# Mean nearest-neighbour distance and surface energy in a set of films that contain titanium

Below are the mean nearest-neighbour distance and surface energy of 9 films that contain titanium. All values were calculated with MACE-MPA-0 in MACE 0.3.16.

```json
[
  {"crystal": "TiFe(110)", "crystal structure": "CsCl type", "film": "10.3 Å", "mean nearest-neighbour distance (Å)": 2.506, "surface energy (J/m²)": 2.400},
  {"crystal": "Ti2Pd(101)", "crystal structure": "I4/mmm", "film": "8.8 Å", "mean nearest-neighbour distance (Å)": 2.686, "surface energy (J/m²)": 1.984},
  {"crystal": "HfTi2N3(110)", "crystal structure": "I4/mmm", "film": "4.3 Å", "mean nearest-neighbour distance (Å)": 2.094, "surface energy (J/m²)": 1.404},
  {"crystal": "TiAl5AgW2(010)", "crystal structure": "Fmm2", "film": "20.2 Å", "mean nearest-neighbour distance (Å)": 2.621, "surface energy (J/m²)": 2.048},
  {"crystal": "Ti2CoPtSi2(010)", "crystal structure": "P2_1/m", "film": "3.7 Å", "mean nearest-neighbour distance (Å)": 2.350, "surface energy (J/m²)": 2.194},
  {"crystal": "HfTiSi2(010)", "crystal structure": "Pmc2_1", "film": "5.1 Å", "mean nearest-neighbour distance (Å)": 2.484, "surface energy (J/m²)": 2.162},
  {"crystal": "Ti2CrN3(10-10)", "crystal structure": "P-3m1", "film": "5.2 Å", "mean nearest-neighbour distance (Å)": 1.914, "surface energy (J/m²)": 2.377},
  {"crystal": "CaTi2O5(010)", "crystal structure": "Pmmn", "film": "11.8 Å", "mean nearest-neighbour distance (Å)": 1.891, "surface energy (J/m²)": 0.628},
  {"crystal": "TiTaC2(10-10)", "crystal structure": "R-3m", "film": "5.4 Å", "mean nearest-neighbour distance (Å)": 2.024, "surface energy (J/m²)": 3.578}
]
```

The surface energy ranges from 0.628 J/m² for CaTi2O5(010) to 3.578 J/m² for TiTaC2(10-10). The surface energy does not follow the mean nearest-neighbour distance in any clear way for these crystals.